# Data for crystals that contain iron: volume per atom, net spin moment per atom and degree of spin polarisation near the Fermi level

The 9 crystals that contain iron below are listed with their volume per atom, net spin moment per atom and degree of spin polarisation near the Fermi level, computed by PBE in GPAW.

| crystal | structure | volume per atom (Å³) | net moment per atom (μB) | degree of spin polarisation (%) |
|---|---|---|---|---|
| GaFe2B2 | Cmmm | 9.406 | 0.548 | 2.4 |
| Fe3Ni3Si2 | Pmmm | 11.156 | 0.810 | 53.1 |
| FeCoNi2 | Heusler | 11.354 | 1.455 | 82.0 |
| Fe3TeO6 | R3 | 11.394 | 0.420 | 33.8 |
| FeCo | C2/m | 11.514 | 2.186 | 64.0 |
| VFeCoGe | F-43m | 11.950 | 0.492 | 83.2 |
| Fe4Ni2Pt | R-3m | 12.487 | 1.853 | 71.9 |
| Fe2SbP | P-6m2 | 14.861 | 0.450 | 31.2 |
| AlFePN | P3m1 | 15.127 | 0.955 | 30.0 |

Of the crystals listed, AlFePN has the largest volume per atom (15.127 Å³) and GaFe2B2 the smallest (9.406 Å³). No trend linking volume per atom to net spin moment per atom is evident in the data. Although FeCoNi2 and FeCo nearly agree in volume per atom, at 11.354 Å³ and 11.514 Å³, their values of net spin moment per atom are distinct: 1.455 μB and 2.186 μB.